Calculated band gaps of crystals of three elements

This table collects calculated band gaps for 15 crystals of three elements, obtained with PBEsol+D3 in SIESTA 5.4.2. These calculations start from structures relaxed with another method, PBEsol. Unlike the other columns, the mean atomic mass comes directly from the formula, not from the calculations.

| crystal | mean atomic mass (u) | band gap (eV) |
|---|---|---|
| Ga5InSb6 (R3) | 99 | 0.0 |
| GaBiO3 (R3c) | 65 | 3.0 |
| LiAgSe (P2_1) | 65 | 0.0 |
| AlIn3P4 (P3m1) | 62 | 1.2 |
| MgCd3S4 (P2_1/m) | 61 | 0.5 |
| GaIn3N4 (R3m) | 59 | 0.0 |
| AlGa5P6 (Cm) | 47 | 1.5 |
| GaInO3 (R3c) | 47 | 1.6 |
| AlInO3 (R3) | 38 | 2.6 |
| AlGa2N3 (P3m1) | 35 | 2.4 |
| SrCaO4 (C2/m) | 32 | 2.8 |
| SiGeO4 (P2_1/c) | 27 | 2.8 |
| SiGeO4 (P1) | 27 | 4.3 |
| CaMgO4 (P2_1/c) | 21 | 3.4 |
| Li3PO4 (Pnma) | 14 | 5.8 |

Where the mean atomic mass is higher, the band gap is usually smaller. Compare GaBiO3 and AlGa5P6: the mean atomic mass is 65 u for GaBiO3 and 47 u for AlGa5P6, yet the band gap of GaBiO3, 3.0 eV, is larger than that of AlGa5P6, 1.5 eV. Averaged over the 8 crystals that contain oxygen, the band gap is 3.3 eV, compared with 0.8 eV for the rest.